Progress table: band gaps of crystals of three elements

The table below lists the band gaps I have calculated so far for 11 crystals of three elements, using r2SCANh in VASP. I did not relax the structures in this step. They come from an earlier relaxation with r2SCAN. The mean atomic mass in the table is not a calculated result. It follows directly from the formula of each crystal.

| crystal | structure | band gap (eV) | mean atomic mass (u) |
|---|---|---|---|
| Si3GeO8 | Pmmm | 6.0 | 24 |
| Mg4ZnO5 | I4/mmm | 4.4 | 24 |
| ZnSiO3 | R3c | 5.5 | 28 |
| MgZn3O4 | P-4m2 | 2.6 | 36 |
| TaPO5 | C2/c | 5.0 | 42 |
| AgNbO3 | R-3 | 3.5 | 50 |
| MgCdS2 | P-4m2 | 3.2 | 50 |
| ZrHfO4 | P2_1 | 5.1 | 56 |
| CuInS2 | P-4m2 | 1.0 | 61 |
| Ga2AsP | P-4m2 | 2.0 | 61 |
| TlAgS | Pnma | 1.1 | 115 |

Si3GeO8 comes out with the largest band gap in the table, 6.0 eV, while the smallest band gap, 1.0 eV, belongs to CuInS2. On the whole, a smaller band gap is mostly found in the crystals whose mean atomic mass is higher. The trend does not hold for ZrHfO4 and MgZn3O4. Although the mean atomic mass of ZrHfO4 is higher (56 u compared with 36 u), its band gap of 5.1 eV is larger than the 2.6 eV of MgZn3O4.